This table covers 12 lithium interstitials. Its columns hold the maximum gap near the Fermi level and defect formation energy, which we obtain from PBEsol calculations in the unnamed code.

```
crystal	crystal structure	defect	max. gap near the Fermi level (eV)	defect formation energy (eV)
AlN	wurtzite	Li interstitial, cell of 49 atoms	4.047	3.657
ScAl2BiO6	R3	Li interstitial, cell of 41 atoms	2.918	1.899
Li2BrCl	P3m1	Li interstitial, cell of 37 atoms	4.875	1.692
ZrHfGe2O8	I-4	Li interstitial, cell of 25 atoms	4.009	1.310
Cs2LiGaF6	P-3m1	Li interstitial, cell of 31 atoms	6.018	1.167
Ba2ZrTiO6	P4mm	Li interstitial, cell of 31 atoms	2.699	0.955
Ga2O3	R-3c	Li interstitial, cell of 41 atoms	2.697	0.709
Al2Ga2SiO8	C2/m	Li interstitial, cell of 40 atoms	3.543	0.544
Al2Ga5Sb7	Imm2	Li interstitial, cell of 29 atoms	0.357	-0.096
LaGaSe2O	Pca2_1	Li interstitial, cell of 41 atoms	0.890	-0.474
Ti2SnO6	C2	Li interstitial, cell of 37 atoms	2.799	-1.470
LiBiO3	R-3	Li interstitial, cell of 41 atoms	1.177	-2.552
```

Of all entries, the Li interstitial in AlN shows the highest defect formation energy (3.657 eV), while the Li interstitial in LiBiO3 shows the lowest defect formation energy (−2.552 eV). On the whole, the crystals with the higher defect formation energy also have the larger maximum gap near the Fermi level. The tendency fails for the Li interstitial in ScAl2BiO6 against the Li interstitial in Cs2LiGaF6: the defect formation energy of the Li interstitial in ScAl2BiO6 is higher (1.899 eV versus 1.167 eV), and still its maximum gap near the Fermi level is smaller (2.918 eV versus 6.018 eV). These are neutral defects. Their energies use the pure elements as the reservoir for exchanged atoms.